Computed density and volume per atom across a set of crystals that contain carbon

Listed here are 19 crystals that contain carbon together with their density and volume per atom, which were obtained from PBEsol calculations in Quantum ESPRESSO 7.5. As for the mean atomic mass, it is fixed by the formula and does not depend on the calculations.

| crystal | structure | density (g/cm³) | mean atomic mass (u) | volume per atom (Å³) |
|---|---|---|---|---|
| Al2CS | P-4m2 | 2.682 | 24.5 | 15.174 |
| SiC | P4_2/mnm | 3.087 | 20.0 | 10.784 |
| Ge2CO6 | C2 | 4.196 | 28.1 | 11.138 |
| BaAl2C2 | P-3m1 | 4.750 | 43.1 | 15.053 |
| TiNbAlC | P3m1 | 5.357 | 44.9 | 13.929 |
| MoSiC2 | P3m1 | 5.409 | 37.0 | 11.364 |
| ScGaCdC2 | P-4m2 | 5.476 | 50.2 | 15.230 |
| Ge3C | P-6m2 | 5.528 | 57.5 | 17.266 |
| Ti2NbCN2 | P-3m1 | 6.386 | 38.1 | 9.910 |
| ZrSn3C4 | P-43m | 6.409 | 61.9 | 16.045 |
| La6In2CN | Fm-3m | 6.718 | 108.9 | 26.918 |
| Ti3VWC5 | R3m | 7.503 | 43.8 | 9.704 |
| HfNbAlC | P-6m2 | 8.441 | 77.6 | 15.265 |
| WSiC2 | Pmn2_1 | 8.547 | 59.0 | 11.460 |
| HfTiC | Cmmm | 9.167 | 79.5 | 14.393 |
| ZrHfC2 | R-3m | 9.766 | 73.4 | 12.486 |
| AlWMoC | P3m1 | 10.240 | 79.7 | 12.923 |
| HfCrCN | Cm | 10.449 | 64.1 | 10.191 |
| HfW4CN4 | R3m | 15.771 | 98.2 | 10.339 |

- At the upper end of the range of density lies HfW4CN4 with 15.771 g/cm³, and at the lower end Al2CS with 2.682 g/cm³.
- Crystals with a higher mean atomic mass tend to have a higher density as well.
- An exception is La6In2CN: its mean atomic mass (108.9 u) is higher than that of HfCrCN (64.1 u), yet its density, 6.718 g/cm³, is lower than that of HfCrCN (10.449 g/cm³).
- The lower density of La6In2CN compared with HfCrCN comes from the volume per atom, which is 26.918 Å³ against 10.191 Å³. This larger volume more than makes up for the heavier atoms of La6In2CN.
- The 5 crystals that contain hafnium have a mean density of 10.719 g/cm³, compared with 5.878 g/cm³ for the rest.